**Substitution energy and distance to the site's neighbours of tungsten-doped crystals, calculated values**

Using VASP with PBEsol, the substitution energy and distance to the site's neighbours were calculated for 13 tungsten-doped crystals, and the results are collected below.

| crystal | crystal structure | defect | substitution energy (eV) | mean distance to neighbours (Å) |
|---|---|---|---|---|
| TaNbN2 | P-6m2 | W-doped, cell of 48 atoms | 1.6 | 2.1877 |
| ZrMo2 | cubic Laves | W-doped, cell of 24 atoms | 0.0 | 2.6717 |
| IrO2 | P4_2/mnm | W-doped, cell of 24 atoms | -3.4 | 1.9508 |
| HfZn2 | cubic Laves | W-doped, cell of 24 atoms | 0.9 | 2.9684 |
| TiTaSi4 | Amm2 | W-doped, cell of 30 atoms | 1.2 | 2.6790 |
| Mg2MoN2Cl | P-6m2 | W-doped, cell of 24 atoms | 0.2 | 2.1758 |
| Ta2O5 | Cmmm | W-doped, cell of 28 atoms | 3.1 | 1.9459 |
| TaCd3 | P4/mmm | W-doped, +0.5% biaxial strain in the (001) plane, cell of 32 atoms | 1.1 | 2.9721 |
| KNbO3 | R3m | W-doped, cell of 35 atoms | 1.9 | 1.9418 |
| TaNbAl6 | P4/mmm | W-doped, cell of 32 atoms | 1.2 | 2.8002 |
| InN | wurtzite | W-doped, cell of 36 atoms | 0.7 | 1.9063 |
| ZrCr2 | cubic Laves | W-doped, cell of 24 atoms | 0.3 | 2.9095 |
| TiTaC2 | R-3m | W-doped, cell of 28 atoms | 2.0 | 2.1747 |

For these crystals, distance to the site's neighbours and substitution energy vary largely independently of one another.

Each defect is taken to be neutral, and the reference for exchanged atoms is the pure elements.